The table below contains 13 crystals that contain titanium. For each of them it gives the formation energy and mean nearest-neighbour distance, which were calculated with LDA using VASP.

```json
[
  {"crystal": "ScTi6W", "structure": "P-6m2", "formation energy (eV/atom)": 0.1032, "mean nearest-neighbour distance (Å)": 2.807},
  {"crystal": "TiCu", "structure": "Pmma", "formation energy (eV/atom)": -0.0934, "mean nearest-neighbour distance (Å)": 2.585},
  {"crystal": "TiCo", "structure": "WC type", "formation energy (eV/atom)": -0.0994, "mean nearest-neighbour distance (Å)": 2.463},
  {"crystal": "Ti2CuIr", "structure": "P2_1/m", "formation energy (eV/atom)": -0.3712, "mean nearest-neighbour distance (Å)": 2.522},
  {"crystal": "TiSb2", "structure": "I4/mcm", "formation energy (eV/atom)": -0.4812, "mean nearest-neighbour distance (Å)": 2.854},
  {"crystal": "TiTa2Si6", "structure": "C222", "formation energy (eV/atom)": -0.6100, "mean nearest-neighbour distance (Å)": 2.542},
  {"crystal": "Ti5TaSi2C4", "structure": "P-3m1", "formation energy (eV/atom)": -0.9095, "mean nearest-neighbour distance (Å)": 2.187},
  {"crystal": "ZrHf2TiSe8", "structure": "P-42m", "formation energy (eV/atom)": -1.0162, "mean nearest-neighbour distance (Å)": 2.566},
  {"crystal": "Hf2Ti2CN", "structure": "P2", "formation energy (eV/atom)": -1.0908, "mean nearest-neighbour distance (Å)": 2.113},
  {"crystal": "TiNbCN", "structure": "I4_1md", "formation energy (eV/atom)": -1.2778, "mean nearest-neighbour distance (Å)": 2.121},
  {"crystal": "HfTiCN", "structure": "P-6m2", "formation energy (eV/atom)": -1.4040, "mean nearest-neighbour distance (Å)": 2.167},
  {"crystal": "Sc3TiN4", "structure": "Pm-3m", "formation energy (eV/atom)": -2.2815, "mean nearest-neighbour distance (Å)": 2.181},
  {"crystal": "TiWO5", "structure": "Amm2", "formation energy (eV/atom)": -2.7898, "mean nearest-neighbour distance (Å)": 1.874}
]
```

Of all crystals in the table, TiSb2 has the largest mean nearest-neighbour distance (2.854 Å) and TiWO5 the smallest (1.874 Å). In most cases, a crystal whose formation energy is higher also has a mean nearest-neighbour distance that is larger, although there are exceptions. Compare TiCo with ZrHf2TiSe8. Although TiCo has the higher formation energy (−0.0994 eV/atom, against −1.0162 eV/atom for ZrHf2TiSe8), its mean nearest-neighbour distance of 2.463 Å is smaller than the 2.566 Å of ZrHf2TiSe8.

Not every crystal here is known to be makeable. Calculations like these cannot settle that, and some of the crystals exist only on paper.